Comparison of crystals that contain oxygen by formation energy, density and band gap

For 8 crystals that contain oxygen, the formation energy, density and band gap given below were calculated with r2SCAN in the unnamed plane-wave code.

```
crystal             formation energy (eV/atom)  density (g/cm³)  band gap (eV)
ZnSnO3 (R-3)                             -1.72            6.762            2.2
Ba2TiTaO6 (P4/mmm)                       -3.32            7.460            0.0
LaY3Al4O12 (Im-3m)                       -3.54            5.743            3.6
ScHfTiCuO6 (R3)                          -3.07            6.260            1.4
Ga3O4 (Fd-3m)                            -1.77            5.936            0.0
Ba2FeBiO6 (Fm-3m)                        -2.08            7.420            0.0
Ba2RuPbO6 (P4/mmm)                       -1.94            7.636            0.0
ScGaN2O8 (P-4)                           -0.97            3.128            4.4
```

The band gap broadly decreases as the density increases across the table. Compared with Ga3O4, ZnSnO3 has a higher density (6.762 g/cm³ against 5.936 g/cm³) but a larger band gap (2.2 eV against 0.0 eV), contrary to the trend. The 3 crystals that contain barium have a mean band gap of 0.0 eV, the others one of 2.3 eV.